Calculations with PBEsol, carried out in VASP 6.6.1, gave the density and volume per atom of 6 crystals of space group I4_1/amd shown in the table. The values of mean atomic mass were taken from the formulas and were not part of the computed results.

```
crystal  density (g/cm³)  volume per atom (Å³)  mean atomic mass (u)
Cs                   1.9                 114.1                132.91
Te                   6.9                  30.7                127.60
PbH2                 6.5                  17.8                 69.74
W                   17.8                  17.1                183.84
CdH2                 4.9                  12.8                 38.14
C                    3.6                   5.6                 12.01
```

The volume per atom tended to be larger where the mean atomic mass was higher, with some exceptions. The trend was broken by W and Te: although the mean atomic mass was higher for W (183.84 u) than for Te (127.60 u), the volume per atom of W was smaller, at 17.1 Å³ against 30.7 Å³.